Table of mean nearest-neighbour distance, minimum direct gap and density for crystals that contain selenium

I calculated the mean nearest-neighbour distance, minimum direct gap and density of 16 crystals that contain selenium with PBEsol, using CP2K 2026.2, and put the results in the table below.

| crystal | mean nearest-neighbour distance (Å) | minimum direct gap (eV) | density (g/cm³) |
|---|---|---|---|
| Ge5Te3Se2 (R-3m) | 2.90 | 0.19 | 6.1 |
| Cd2TeSe (Pmn2_1) | 2.69 | 0.22 | 5.6 |
| Cd2Pb6Se5S3 (Pm) | 2.94 | 0.32 | 7.6 |
| ZnCdSeS (P3m1) | 2.45 | 0.44 | 5.0 |
| AlGaCu2Se2S2 (C2) | 2.32 | 0.63 | 4.6 |
| LaLuSe3 (C2/m) | 2.78 | 0.93 | 6.6 |
| Rb2CaHfSe4 (C2/m) | 2.89 | 0.98 | 5.1 |
| ScTlSe2 (R-3m) | 2.85 | 0.99 | 6.7 |
| In2SeS (Pmn2_1) | 2.59 | 1.17 | 5.7 |
| La2Se3 (P-3m1) | 2.99 | 1.56 | 5.8 |
| Ba3SeO2 (P-3m1) | 2.88 | 1.57 | 5.8 |
| Al2Au2SeS3 (C2) | 2.32 | 1.63 | 6.2 |
| LaTlSe2 (R-3m) | 3.09 | 1.83 | 6.6 |
| BaSe (rock salt) | 3.31 | 2.23 | 4.9 |
| Pb2TeSeO6 (Pm) | 1.97 | 2.31 | 7.1 |
| SrSe (rock salt) | 3.13 | 2.71 | 4.5 |

I can't see any clear relation between the minimum direct gap and the mean nearest-neighbour distance in this table.